For 6 crystals of three elements, the band gap and maximum atomic spin moment were obtained from SCAN calculations carried out in GPAW 26.7.0, and the results are compiled below. Structural relaxation was performed separately, using PBEsol, before the properties were computed. The values of the mean atomic mass are derived from the composition alone and are not results of the calculations.

```
crystal     structure  band gap (eV)  max. spin moment of an atom (μB)  mean atomic mass (u)
CsMnCl3          R-3m            2.2                               4.4                  58.8
BaMnO3         P6_3mc            1.2                               2.7                  48.1
MnZnO3         I4/mcm            1.4                               2.6                  33.7
CoNi6Pt        P4/mmm            0.0                               2.0                  75.8
NbVO4            Cmmm            0.0                               1.6                  34.6
VPtSi    half-Heusler            0.0                               1.0                  91.4
```

In most cases, the band gap is larger where the maximum atomic spin moment is larger. One counterexample is found in BaMnO3, whose maximum atomic spin moment is larger than that of MnZnO3 (2.7 μB against 2.6 μB) while its band gap is smaller (1.2 eV against 1.4 eV). For the 3 crystals that contain manganese, the band gap averages 1.6 eV, against 0.0 eV for all other entries.